# Computed maximum atomic spin moment and density of states near the Fermi level for point defects in crystals that contain iron

For 7 point defects in crystals that contain iron, the maximum atomic spin moment and density of states near the Fermi level given in the table were obtained from optB86b-vdW calculations performed with VASP. Structural relaxation preceded these calculations and was done with PBEsol.

```
crystal    crystal structure                      defect  max. spin moment of an atom (μB)  DOS within 0.4 eV of the Fermi level (states/eV per atom)
NaFe4Sb12               Im-3                      25% Ni                              0.36                                                      0.615
Fe11Si5                Pm-3m  Sb-doped, cell of 32 atoms                              2.58                                                      0.802
Fe3Pt             Cu3Au type  Pb-doped, cell of 32 atoms                              2.49                                                      1.163
Fe                       hcp  Cu-doped, cell of 36 atoms                              0.27                                                      1.338
FeNi                      C2                    16.7% Co                              2.58                                                      1.049
TiFeH2                  Cmmm                      25% Al                              1.14                                                      0.562
FeNiPt2               P4/mmm                      25% Co                              3.05                                                      1.079
```

The maximum atomic spin moment does not follow the density of states near the Fermi level in any evident way across this set. Of all entries, FeNiPt2 with 25% Co shows the largest maximum atomic spin moment, 3.05 μB, and Cu-doped Fe the smallest, 0.27 μB.